Computed band gaps for crystals that contain oxygen

These are calculated values, not measured ones: band gaps for 8 crystals that contain oxygen, computed with TPSS using Quantum ESPRESSO. All geometries come from an earlier relaxation with r2SCAN. The mean atomic mass follows from the formula alone and was not computed.

| crystal | structure | mean atomic mass (u) | band gap (eV) |
|---|---|---|---|
| Cu2O | Pn-3m | 47.70 | 0.54 |
| B2O3 | P3_121 | 13.92 | 6.73 |
| Ba2TaAlO6 | Fm-3m | 57.86 | 3.77 |
| MgZn2O3 | P3m1 | 33.84 | 1.41 |
| La2O3 | P-3m1 | 65.16 | 4.04 |
| ZrTiO4 | P4/nbm | 33.85 | 3.20 |
| HfSi2O6 | C2 | 36.74 | 5.69 |
| CuBO2 | P2_1/c | 26.59 | 1.65 |

The band gap ranges from 0.54 eV for Cu2O up to 6.73 eV for B2O3. The band gap does not follow the mean atomic mass in any clear way across these crystals.